The table lists the net spin moment per atom and density of states near the Fermi level of 7 films that contain cobalt, all calculated with rSCAN in GPAW 26.7.0. The crystal structures had been relaxed beforehand with PBEsol.

<table>
<tr><th>crystal</th><th>crystal structure</th><th>film</th><th>net moment per atom (μB)</th><th>DOS within 0.2 eV of the Fermi level (states/eV per atom)</th></tr>
<tr><td>MnCo3(001)</td><td>–</td><td>8 Å, Mn at the surface</td><td>2.226</td><td>0.997</td></tr>
<tr><td>Fe2CoPt(110)</td><td>Pmmm</td><td>4.2 Å</td><td>2.122</td><td>0.769</td></tr>
<tr><td>FeCo3(001)</td><td>–</td><td>8 Å, Fe at the surface</td><td>2.029</td><td>0.767</td></tr>
<tr><td>MnGaCo2(110)</td><td>Heusler</td><td>6.0 Å</td><td>1.389</td><td>0.936</td></tr>
<tr><td>Co3Cu(001)</td><td>–</td><td>8 Å, Cu at the surface</td><td>1.359</td><td>0.868</td></tr>
<tr><td>BeCo(110)</td><td>CsCl type</td><td>7.3 Å</td><td>0.458</td><td>0.752</td></tr>
<tr><td>Co3Se4(001)</td><td>C2/m</td><td>15.8 Å</td><td>0.344</td><td>0.527</td></tr>
</table>

Sorting the table by density of states near the Fermi level shows the net spin moment per atom increasing for the most part. A departure from this is found for MnGaCo2(110) and Fe2CoPt(110). Although the density of states near the Fermi level of MnGaCo2(110) is higher (0.936 states/eV per atom versus 0.769 states/eV per atom), its net spin moment per atom is smaller (1.389 μB versus 2.122 μB).